Crystals of space group P4/mmm that contain lead: volume per atom and density

The volume per atom and density given here for 9 crystals of space group P4/mmm that contain lead were calculated, with r2SCAN as the method and VASP as the code.

```
crystal,volume per atom (Å³),density (g/cm³)
LuTaPb2O6,14.336,10.034
Cs2MgPbBr6,36.881,4.398
GeSnPb4,32.467,8.696
BaSr2Ti4PbO12,12.245,6.124
Hf2TiPb3O9,13.428,9.650
Hf2NbPb3O9,13.787,9.760
Ti2SnPbO6,12.139,7.081
Hf2SnPbO6,13.846,9.341
TiPbSO2,15.336,6.911
```

Sorting by the density does not put the volume per atom in any recognisable order here. Density is the mean atomic mass divided by the volume per atom. With the mass in u and the volume in Å³, multiplying by 1.6605 gives the density in g/cm³. Cs2MgPbBr6 has the largest volume per atom in the table, 36.881 Å³, and Ti2SnPbO6 the smallest, 12.139 Å³. The 4 crystals that contain titanium have a mean volume per atom of 13.287 Å³, the others one of 22.263 Å³.